The table below lists the ionisation energy and minimum direct gap of 11 films with (100) faces, all calculated with vdW-DF-C09 in SIESTA. Before any of these values were calculated, the structures were relaxed using PBE.

```
crystal         crystal structure              film  ionisation energy (eV)  minimum direct gap (eV)
ZrHfO4(100)                 I-4m2             6.0 Å                     6.4                     3.76
BaSrHf2O6(100)              I-42m            11.7 Å                     5.6                     3.71
Sr2ZrTiO6(100)               I4/m             5.7 Å                     5.2                     3.55
TiWO5(100)                 Pmn2_1             7.6 Å                     6.8                     2.25
Al3AsP2(100)                I-4m2             3.9 Å                     5.7                     2.24
ScInO3(100)                  C2/m             5.8 Å                     6.0                     1.83
Cs2S3(100)                 Cmc2_1            11.7 Å                     3.8                     1.48
AlGa2As3(100)                Imm2            10.2 Å                     5.0                     1.29
CdSn2O3(100)                 C2/m            13.7 Å                     4.2                     1.24
Si2GeC(100)                Pmn2_1            12.4 Å                     4.9                     0.38
Ge3Sn2(100)                  C2/m  12.5 Å, H-capped                     4.5                     0.18
```

The ionisation energy and the minimum direct gap move together for most of these crystals, a higher ionisation energy generally coming with a larger minimum direct gap. The trend is not without exceptions. The ionisation energy of ScInO3(100) is higher than that of Sr2ZrTiO6(100), 6.0 eV compared with 5.2 eV, but the minimum direct gap of ScInO3(100) is smaller: 1.83 eV against 3.55 eV.

The same thing happens with Si2GeC(100) and Cs2S3(100), whose ionisation energies are 4.9 eV and 3.8 eV respectively. Despite the higher ionisation energy, Si2GeC(100) ends up with a minimum direct gap of 0.38 eV, which is smaller than the 1.48 eV of Cs2S3(100). For minimum direct gap, ZrHfO4(100) sits at the upper end of the table with 3.76 eV and Ge3Sn2(100) at the lower end with 0.18 eV. The 6 crystals that contain oxygen have a mean minimum direct gap of 2.72 eV, against 1.11 eV for the rest.